## Table of calculated density of states near the Fermi level, elastic constant C12 and Debye temperature: crystals of four elements

The density of states near the Fermi level, elastic constant C12 and Debye temperature of 7 crystals of four elements are listed in the table below. All values were calculated with vdW-DF-cx in SIESTA.

| crystal | structure | DOS within 0.2 eV of the Fermi level (states/eV per atom) | C12 (GPa) | elastic Debye temperature (K) |
|---|---|---|---|---|
| BaNb2PbO6 | Fm-3m | 0.32 | 107.06 | 434 |
| BaSrNb2O6 | Fm-3m | 0.25 | 95.55 | 549 |
| BaCaNb2O6 | Fm-3m | 0.25 | 94.80 | 558 |
| YPbPS | P4/mmm | 0.06 | 76.62 | 304 |
| LiMgPtSn | F-43m | 0.27 | 74.96 | 290 |
| LiMgPdSn | F-43m | 0.27 | 63.16 | 320 |
| RbSr3AsSe2 | P4/mmm | 0.19 | 5.41 | 219 |

Values of the elastic constant C12 range from 5.41 GPa for RbSr3AsSe2 to 107.06 GPa for BaNb2PbO6. In most cases, the Debye temperature is higher where the elastic constant C12 is higher. One deviation is seen for BaNb2PbO6 compared with BaCaNb2O6: the elastic constant C12 is higher for BaNb2PbO6 (107.06 GPa) than for BaCaNb2O6 (94.80 GPa), whereas the Debye temperature of BaNb2PbO6 (434 K) is lower than that of BaCaNb2O6 (558 K). When the table is divided into the 3 crystals that contain niobium and the others, mean elastic constants C12 of 99.14 GPa and 55.04 GPa are found, respectively.